**Computed density and formation energy of selected crystals of space group P-43m**

For 10 crystals of space group P-43m, the density and formation energy were calculated with PBE+D3 using CP2K, and the results are collected in the table below.

| crystal | density (g/cm³) | formation energy (eV/atom) |
|---|---|---|
| Na3CuI4 | 3.44 | -1.11 |
| SrLiIn3P4 | 3.91 | -0.50 |
| Ga4SbAs3 | 5.19 | -0.30 |
| GaIn3P4 | 4.53 | -0.29 |
| GaIn3As4 | 5.34 | -0.27 |
| In4SbAs3 | 5.42 | -0.21 |
| GaIn3Sb4 | 5.46 | -0.13 |
| GaIn3N4 | 6.56 | -0.09 |
| B4SbAs3 | 5.44 | 0.14 |
| SiSn3C4 | 6.09 | 0.66 |

Of the crystals in the table, GaIn3N4 has the highest density (6.56 g/cm³) and Na3CuI4 the lowest density (3.44 g/cm³). Crystals with a higher formation energy tend to have a higher density as well, although the trend is not perfect. Compare GaIn3P4 with Ga4SbAs3: GaIn3P4 has the higher formation energy (-0.29 eV/atom against -0.30 eV/atom) but the lower density (4.53 g/cm³ against 5.19 g/cm³).